Each row is one of 8 films with (100) faces. The columns give the surface energy, net spin moment per atom and mean nearest-neighbour distance. These are calculated values (PBEsol, VASP).

| crystal | crystal structure | film | surface energy (J/m²) | net moment per atom (μB) | mean nearest-neighbour distance (Å) |
|---|---|---|---|---|---|
| Fe4Co(100) | C2/m | 11.4 Å | 3.023 | 2.41 | 2.376 |
| Fe5Ni2(100) | C2/m | 12.2 Å | 2.660 | 1.97 | 2.402 |
| FeNi(100) | Pmmn | 5.0 Å | 2.691 | 1.77 | 2.381 |
| Mn2CoNiP2(100) | Pmn2_1 | 6.8 Å | 2.312 | 0.97 | 2.224 |
| Co2NiPt3(100) | C2/m | 19.6 Å | 2.086 | 0.89 | 2.565 |
| AlCo2Pt(100) | I4/mmm | 3.6 Å | 2.314 | 0.80 | 2.409 |
| VO2(100) | P4_2/mnm | 4.5 Å | 0.838 | 0.33 | 1.790 |
| CeRuPO(100) | P4/nmm | 7.9 Å | 1.760 | 0.11 | 2.255 |

The net spin moment per atom is largest for Fe4Co(100) (2.41 μB) and smallest for CeRuPO(100) (0.11 μB). Crystals with a higher surface energy tend to have a larger net spin moment per atom as well. Not all crystals follow it. FeNi(100) has a higher surface energy than Fe5Ni2(100), 2.691 J/m² versus 2.660 J/m². Its net spin moment per atom, however, is smaller: 1.77 μB versus 1.97 μB. Of the crystals listed, 3 contain iron. Their net spin moment per atom averages 2.05 μB, against 0.62 μB for the others.